## Table of formation energy, volume per atom and density for crystals that contain mercury

For 18 crystals that contain mercury, we calculated the formation energy, volume per atom and density with LDA, using GPAW 26.7.0. The results are collected in the table below. The mean atomic mass in the table is not a calculated quantity. It follows directly from the chemical formula.

```
crystal,formation energy (eV/atom),mean atomic mass (u),volume per atom (Å³),density (g/cm³)
ZnHg4Te5 (Imm2),-0.21,150.57,31.80,7.9
ZnHg3Te4 (P-4m2),-0.21,147.19,31.46,7.8
CdHgTeS (P3m1),-0.31,118.16,28.45,6.9
HgCdSe2 (P-4m2),-0.38,117.74,27.50,7.1
Cs2CdHgCl6 (Fm-3m),-1.55,79.15,27.28,4.8
Zn2HgTe2Se (I-4m2),-0.37,110.92,26.87,6.9
Hg4TeS3 (P-43m),-0.23,128.27,26.68,8.0
AlAgHg2Se4 (I-42m),-0.39,106.49,25.60,6.9
Hg8SeS7 (P3m1),-0.27,119.26,25.10,7.9
Zn5HgSe6 (P3m1),-0.58,83.44,22.43,6.2
ZnHgS2 (P3m1),-0.56,82.52,21.38,6.4
HgSnS2 (P4/mmm),-0.38,95.86,21.14,7.5
Zn3HgS4 (P-4m2),-0.74,65.62,19.88,5.5
BeHgS2 (P3m1),-0.60,68.43,18.67,6.1
Ag3Hg (Cu3Au type),-0.02,131.05,16.97,12.8
Hg4TeO7 (F-43m),-0.59,86.83,16.58,8.7
ZrHgIr4 (F-43m),-0.22,176.78,16.12,18.2
V2CdHgO7 (C2),-2.05,47.90,13.58,5.9
```

The formation energy is highest for Ag3Hg (−0.02 eV/atom) and lowest for V2CdHgO7 (−2.05 eV/atom). Crystals with a higher mean atomic mass tend to have a higher formation energy as well, though not necessarily without exceptions. ZrHgIr4 and Ag3Hg run against this pattern. ZrHgIr4 has the higher mean atomic mass (176.78 u vs. 131.05 u), and still its formation energy, −0.22 eV/atom, is lower than the −0.02 eV/atom found for Ag3Hg. Averaged over the 4 crystals that contain cadmium, the formation energy is −1.07 eV/atom. For the remaining crystals it is −0.38 eV/atom.